Change in volume per atom, distance to the site's neighbours and density of states near the Fermi level of point defects in crystals that contain nickel

This table gathers calculated values of the change in volume per atom, distance to the site's neighbours and density of states near the Fermi level for 12 point defects in crystals that contain nickel. All of them come from PBEsol calculations run in VASP.

```
crystal     crystal structure                                         defect  change in volume (%)  mean distance to neighbours (Å)  DOS within 0.4 eV of the Fermi level (states/eV per atom)
LuNi2B2C               I4/mmm                      O-doped, cell of 30 atoms                   1.1                           1.3424                                                        0.4
Co3NiSi8                Pm-3m                                       6.25% As                   1.1                           2.3285                                                        0.2
CoNi3Si8                Pm-3m                     Zn-doped, cell of 24 atoms                   3.4                           2.4384                                                        0.3
LiTlNi2              P6_3/mmc                     Ag-doped, cell of 24 atoms                   1.5                           2.5570                                                        0.7
Al3Ni5                   Cmmm  20% Cu, −2% biaxial strain in the (001) plane                   1.3                           2.5598                                                        0.5
CoNi2PtSi4             P2_1/m                                       6.25% Zn                   0.3                           2.5614                                                        0.3
MnNi2Sn               Heusler                                         25% Sb                   0.0                           2.5615                                                        0.6
LiZn2Ni               Heusler                                          25% W                   1.6                           2.5916                                                        0.4
La2MgNi2               P4/mbm                                         25% Zn                   4.5                           2.5992                                                        0.8
MgNi                CsCl type                     Ag-doped, cell of 32 atoms                   2.0                           2.6924                                                        0.5
Fe3Co2Ni               P4/mmm                                       16.7% Pt                   2.9                           2.6931                                                        0.9
LaNi5                  P6/mmm                                          25% K                   0.1                           3.0567                                                        1.2
```

As a broad tendency, the crystals with a higher density of states near the Fermi level are also the ones with a larger distance to the site's neighbours, though not in every case. The comparison between Ag-doped LiTlNi2 and LiZn2Ni with 25% W departs from this pattern, since Ag-doped LiTlNi2 has the higher density of states near the Fermi level, 0.7 states/eV per atom against 0.4 states/eV per atom, while its distance to the site's neighbours is smaller, 2.5570 Å against 2.5916 Å. Another case that does not follow the tendency involves O-doped LuNi2B2C and Zn-doped CoNi3Si8. The density of states near the Fermi level of O-doped LuNi2B2C is higher (0.4 states/eV per atom against 0.3 states/eV per atom), but its distance to the site's neighbours of 1.3424 Å is smaller than that of Zn-doped CoNi3Si8, which is 2.4384 Å.